Listed are 9 crystals of space group P4/nmm and their mean nearest-neighbour distance and density. The calculations used LDA and were carried out in SIESTA 5.4.2. The mean atomic mass is given for reference. It is derived from the formula, not computed.

```
crystal	mean nearest-neighbour distance (Å)	density (g/cm³)	mean atomic mass (u)
InBi	3.103	9.255	162
CuW	2.542	15.255	124
HfSiTe	2.730	9.110	111
NaAuSe	2.760	7.552	100
HfSiSe	2.647	9.151	95
SrCdSbF	2.674	6.549	85
NiSiGe	2.364	6.347	53
SrO	2.420	5.634	52
FeS	2.141	4.870	44
```

InBi has the largest mean nearest-neighbour distance in the table, 3.103 Å. The smallest mean nearest-neighbour distance belongs to FeS, at 2.141 Å. There is a broad trend in the table. A higher mean atomic mass tends to go with a larger mean nearest-neighbour distance, though not in every case. Not every crystal fits. CuW has the higher mean atomic mass (124 u, against 100 u for NaAuSe) but the smaller mean nearest-neighbour distance (2.542 Å, against 2.760 Å).